Results for films that contain manganese: maximum atomic spin moment, density of states near the Fermi level and work function

Calculated values of maximum atomic spin moment, density of states near the Fermi level and work function follow for 13 films that contain manganese. Method: optB86b-vdW. Program: VASP. The structures had been relaxed beforehand with PBEsol.

```
crystal	crystal structure	film	max. spin moment of an atom (μB)	DOS within 0.2 eV of the Fermi level (states/eV per atom)	work function (eV)
MnAl2Co(110)	–	8 Å, Al at the surface	2.8	0.83	4.846
HfMnAl2Ge2(100)	–	8 Å, Hf at the surface	2.1	0.53	3.704
MnCo(110)	CsCl type	6.0 Å	3.1	1.23	4.920
MgMnGe(100)	P4/nmm	9.6 Å	2.7	0.69	4.397
MnAl2FeGe2(100)	–	8 Å, Fe at the surface	2.2	0.63	4.670
Mn2Fe2Co(110)	C2/m	11.1 Å	2.5	1.48	4.565
MnFeCo2(010)	–	8 Å, Mn at the surface	3.2	1.04	5.015
MnAlGe(100)	P4/nmm	9.6 Å	2.5	0.57	4.687
MnCrAl2Ge2(100)	–	8 Å, Cr at the surface	2.4	0.55	4.646
MnTe(11-20)	wurtzite	8.9 Å	4.3	0.64	4.793
MnAu2(001)	I4/mmm	17.4 Å	3.9	0.44	5.072
MnCoRhSi(110)	–	8 Å, Rh at the surface	3.6	0.55	4.907
MnFeCoPt(110)	P4mm	8.0 Å	3.8	0.90	4.991
```

A larger maximum atomic spin moment tends to go with a larger work function, though not in every case. One exception: MnTe(11-20) has a larger maximum atomic spin moment than MnFeCo2(010), 4.3 μB against 3.2 μB, but a smaller work function, 4.793 eV against 5.015 eV. Taking the 5 crystals that contain germanium, the work function averages 4.421 eV, against 4.889 eV for the remainder. The smallest work function is that of HfMnAl2Ge2(100), 3.704 eV. The largest is that of MnAu2(001), 5.072 eV.